Using VASP 6.6.1 at the PBE level, I obtained the formation energy and density for 11 crystals that contain silver, as tabulated below. Note on the mass column: these values follow from the formulas and were not computed.

```
crystal             formation energy (eV/atom)  density (g/cm³)  mean atomic mass (u)
GaAgO2 (R3m)                             -1.15             7.16                 52.40
LiAgI2O6 (P3)                            -0.63             4.57                 46.46
InAgPCl (P3m1)                           -0.37             4.41                 72.28
Al3CoNiAg (P3m1)                         -0.35             6.32                 51.07
ScAg2 (I4/mmm)                           -0.31             7.58                 86.90
KTlAg6Se4 (Cm)                           -0.30             6.74                100.55
ZrAg (P4/nmm)                            -0.13             8.14                 99.55
ZnAg3 (Cmmm)                             -0.02             9.43                 97.25
Cd6AgAu (R-3m)                           -0.02             9.79                122.41
In2Ni3Cu2Ag (Pmm2)                        0.00             9.20                 80.09
In4AgAu3I4N4 (C2)                         0.20             7.10                107.61
```

I observe a tendency for the mean atomic mass to increase along with the formation energy, with some exceptions. Compare In2Ni3Cu2Ag and KTlAg6Se4. The formation energy of In2Ni3Cu2Ag is higher (0.00 eV/atom against -0.30 eV/atom), but its mean atomic mass is lower (80.09 u against 100.55 u), contrary to the tendency. In terms of formation energy, In4AgAu3I4N4 (0.20 eV/atom) and GaAgO2 (-1.15 eV/atom) mark the two ends of the set.